# Formation energy and density for a set of crystals that contain antimony

This table lists the formation energy and density of 9 crystals that contain antimony, which I calculated with PBE in VASP. These results do not establish that all of the crystals can be produced. Some of them have so far only been described on paper.

<table>
<tr><th>crystal</th><th>formation energy (eV/atom)</th><th>density (g/cm³)</th></tr>
<tr><td>TaSbO5 (P2/m)</td><td>-2.0075</td><td>6.42</td></tr>
<tr><td>Ru2Sb2TeS (P2_1)</td><td>-0.3187</td><td>8.06</td></tr>
<tr><td>TaSbS5 (P2/m)</td><td>-0.2743</td><td>3.55</td></tr>
<tr><td>VPbSbN (P3m1)</td><td>-0.1933</td><td>7.88</td></tr>
<tr><td>In8Sb3P5 (Pm)</td><td>-0.1412</td><td>4.98</td></tr>
<tr><td>ZnSnSb2 (I-42d)</td><td>-0.0614</td><td>5.43</td></tr>
<tr><td>Al3Sb3AsP5 (Pmm2)</td><td>-0.0102</td><td>3.75</td></tr>
<tr><td>Ga3Sb2N (P3m1)</td><td>0.1706</td><td>5.43</td></tr>
<tr><td>NbCdSb2 (P3m1)</td><td>0.3116</td><td>6.61</td></tr>
</table>

The formation energy is highest for NbCdSb2, at 0.3116 eV/atom, and lowest for TaSbO5, at -2.0075 eV/atom. The density and the formation energy do not follow each other in any clear way here.